## Table of density and mean nearest-neighbour distance for crystals of space group C2/m

The values of density and mean nearest-neighbour distance shown here for 13 crystals of space group C2/m come from PBE calculations carried out in the unnamed code. No calculation is needed for the mean atomic mass, which is fixed by the chemical formula.

| crystal | mean atomic mass (u) | density (g/cm³) | mean nearest-neighbour distance (Å) |
|---|---|---|---|
| Sb4Te3Se3 | 110.68 | 5.7 | 2.897 |
| KLuAg8Sb4 | 111.72 | 8.1 | 2.896 |
| RbYAg8 | 103.73 | 7.4 | 2.895 |
| Ag3AuSn4 | 124.43 | 8.6 | 2.848 |
| SbAs | 98.34 | 6.1 | 2.675 |
| Fe2Ni2Mo | 65.01 | 8.9 | 2.444 |
| Si5Ge | 35.51 | 2.8 | 2.375 |
| La4CuPdO8 | 60.97 | 6.6 | 2.157 |
| Y2ScAl3N6 | 32.31 | 4.8 | 2.147 |
| NaAuO2 | 62.99 | 7.4 | 2.135 |
| Sr4TaAlO8 | 49.03 | 5.8 | 2.121 |
| KTi2BiO6 | 43.98 | 4.4 | 1.987 |
| NaLi3H8Cl4O4 | 12.88 | 1.7 | 1.460 |

Fe2Ni2Mo has the highest density in the table, at 8.9 g/cm³, while NaLi3H8Cl4O4 has the lowest density, at 1.7 g/cm³. The density and the mean atomic mass go roughly together in this table, in that a higher density usually comes with a higher mean atomic mass. Comparing NaAuO2 and Sb4Te3Se3 shows an exception. The density is higher for NaAuO2 (7.4 g/cm³) than for Sb4Te3Se3 (5.7 g/cm³). The mean atomic mass, however, is lower for NaAuO2 (62.99 u) than for Sb4Te3Se3 (110.68 u). Why is Sb4Te3Se3 less dense than NaAuO2 when its atoms are heavier? Its volume per atom is 31.99 Å³, against 14.18 Å³ for NaAuO2, and that is what decides it. Likewise, Fe2Ni2Mo and KLuAg8Sb4 do not follow the trend. The density of Fe2Ni2Mo is higher, at 8.9 g/cm³ against 8.1 g/cm³ for KLuAg8Sb4, yet the mean atomic mass of Fe2Ni2Mo, 65.01 u, is lower than that of KLuAg8Sb4, 111.72 u. Density is mean atomic mass over volume per atom, so the larger volume per atom of KLuAg8Sb4 (22.85 Å³, compared with 12.17 Å³ for Fe2Ni2Mo) outweighs its heavier atoms and makes it the less dense crystal.